## Results for crystals that contain boron: band gap and minimum optical phonon frequency

This table gives calculated values of the band gap and minimum optical phonon frequency for 9 crystals that contain boron. All values come from rev-vdW-DF2 calculations run in CP2K.

```
crystal,structure,band gap (eV),min. optical phonon at Γ (cm⁻¹)
TiB2,P6/mmm,0.00,517
B3AsP2,Imm2,1.23,221
MoB,Cmcm,0.00,191
CoB,Cmcm,0.00,189
B3As2P,Imm2,1.20,182
B2SbP,R3m,0.45,150
BN,P-6m2,4.31,103
B2Te5,I4/m,0.66,83
InBSbN,P3m1,0.00,64
```

In this table, the band gap and the minimum optical phonon frequency show no clear relation.